Using VASP at the PBEsol level, the formation energy, mean nearest-neighbour distance and effective hole mass were worked out for 12 crystals that contain yttrium, as the table shows. Unlike the other columns, the mean atomic mass required no calculation beyond the formula.

```
crystal       structure  formation energy (eV/atom)  mean atomic mass (u)  mean nearest-neighbour distance (Å)  hole mass (mₑ)
YSc3Al2N6            Cm                       -1.62                 30.15                                1.991           0.646
YSc3Al2N6            Pm                       -1.65                 30.15                                2.040           0.458
Y2Sc3Al3InN9       P31m                       -1.44                 35.25                                2.169           0.481
LaYBe2O5             Cc                       -3.22                 36.20                                1.773           1.528
YScGa2O6          P-3m1                       -2.80                 36.93                                1.981           1.141
YScGa2N4            R3m                       -1.00                 41.17                                2.206           0.492
KYSn2O6           I-42m                       -2.17                 46.14                                2.151           1.181
YGaN2              R-3m                       -0.94                 46.66                                2.249           0.670
La2YAlO6            R-3                       -3.45                 48.97                                2.045           1.394
YGa3In2N6          P3m1                       -0.47                 50.98                                2.003           0.362
YInN2              C2/m                       -0.86                 57.94                                2.346           0.616
LaYBr6              P-6                       -2.11                 88.41                                2.981           0.822
```

The highest formation energy belonged to YGa3In2N6 (-0.47 eV/atom), the lowest to La2YAlO6 (-3.45 eV/atom). Where the effective hole mass was larger, the formation energy was usually lower. Not every pair followed this tendency. YGaN2 had the larger effective hole mass (0.670 mₑ against 0.458 mₑ for YSc3Al2N6 (Pm)), yet its formation energy was higher: -0.94 eV/atom against -1.65 eV/atom. The expected order also failed to hold for YInN2 and Y2Sc3Al3InN9. It was YInN2 that had the larger effective hole mass, 0.616 mₑ against 0.481 mₑ, but the formation energy of YInN2 was higher, -0.86 eV/atom against -1.44 eV/atom for Y2Sc3Al3InN9. The 4 crystals that contain oxygen had a mean formation energy of -2.91 eV/atom, the rest one of -1.26 eV/atom.